# Electron affinity and band gap of films with (100) faces that contain oxygen: calculated values

The table lists the calculated electron affinity and band gap of 9 films with (100) faces that contain oxygen. All values were obtained with optB88-vdW in SIESTA. Before these calculations, all structures had been relaxed with PBEsol.

| crystal | crystal structure | film | electron affinity (eV) | band gap (eV) |
|---|---|---|---|---|
| HfGeO4(100) | Cmmm | 9.8 Å | 7.2 | 0.62 |
| GeSnO4(100) | P-42_1m | 6.9 Å | 6.5 | 1.72 |
| LaNbSi2O8(100) | I-4m2 | 3.4 Å | 5.6 | 1.17 |
| Ga2O3(100) | C2/m | 6.0 Å | 5.1 | 2.18 |
| ZrO2(100) | Pca2_1 | 10.5 Å | 3.8 | 3.48 |
| Hf2N2O(100) | C2/m | 17.8 Å | 2.9 | 1.93 |
| SrZrO3(100) | Pnma | 8.7 Å | 2.3 | 3.56 |
| Sr2ZrHfO6(100) | I4/m | 8.6 Å | 2.1 | 3.74 |
| BaZnSO(100) | Cmcm | 9.8 Å | 2.0 | 2.26 |

Crystals with a larger band gap tend to have a smaller electron affinity. Compared with BaZnSO(100), SrZrO3(100) has a larger band gap (3.56 eV against 2.26 eV) but an electron affinity that is larger (2.3 eV against 2.0 eV). This pair runs against the tendency. Of all entries, HfGeO4(100) has the largest electron affinity (7.2 eV) and BaZnSO(100) the smallest electron affinity (2.0 eV).